## Calculated elastic constant C44, longitudinal speed of sound and mean nearest-neighbour distance of crystals of three elements

The table lists the elastic constant C44, longitudinal speed of sound and mean nearest-neighbour distance of 13 crystals of three elements, calculated with AM05 in SIESTA 5.4.2.

| crystal | C44 (GPa) | longitudinal speed of sound (km/s) | mean nearest-neighbour distance (Å) |
|---|---|---|---|
| ScGaN2 (R-3m) | 90 | 7.972 | 2.17 |
| Al4AsP3 (P-4m2) | 57 | 7.199 | 2.39 |
| MgGeN2 (R3m) | 49 | 7.090 | 1.89 |
| Al5AuS8 (F-43m) | 49 | 6.066 | 2.35 |
| BAsO4 (I-4) | 50 | 5.461 | 1.52 |
| Mg2SeS (P-4m2) | 27 | 5.392 | 2.51 |
| Cd2NF (R-3m) | 26 | 4.359 | 2.38 |
| Ga2CdS4 (I-4) | 33 | 4.128 | 2.34 |
| SnClF (P4/nmm) | 18 | 4.062 | 2.67 |
| Ba3SnO (Pm-3m) | 29 | 3.728 | 2.94 |
| PbClF (P4/nmm) | 19 | 3.453 | 2.73 |
| MgCd2Te3 (P6_3mc) | 10 | 3.212 | 2.83 |
| Cs2PtF6 (Fm-3m) | 7 | 2.166 | 2.23 |

As a rule, though with exceptions, the crystals with a higher longitudinal speed of sound also have a higher elastic constant C44. The tendency does not hold for Mg2SeS and Ga2CdS4. Although Mg2SeS has the higher longitudinal speed of sound, 5.392 km/s compared with 4.128 km/s, its elastic constant C44 of 27 GPa is lower than the 33 GPa of Ga2CdS4. Averaged over the 4 crystals that contain fluorine, the longitudinal speed of sound is 3.510 km/s, against 5.583 km/s for the rest.